Here are the mean nearest-neighbour distance, density and minimum direct gap for 8 crystals of space group Cc. All values were calculated with r2SCAN, using GPAW.

```
crystal,mean nearest-neighbour distance (Å),density (g/cm³),minimum direct gap (eV)
SnO2,1.928,3.76,2.98
SiO2,1.617,2.23,6.37
LiAsSe2,2.479,4.39,0.99
BaPCl,2.573,3.59,1.06
Si3GeC2,1.983,3.75,0.44
AlB2N3,1.513,2.81,4.06
GeO2,1.749,3.60,4.17
InCuSeS,2.384,5.25,0.25
```

There is a general tendency for the minimum direct gap to fall as the density rises, though not in every case. This does not hold for SnO2 and BaPCl. Although SnO2 has a higher density, 3.76 g/cm³ against 3.59 g/cm³, its minimum direct gap of 2.98 eV is larger than the 1.06 eV of BaPCl. InCuSeS has the highest density in the table, 5.25 g/cm³, and SiO2 the lowest, 2.23 g/cm³.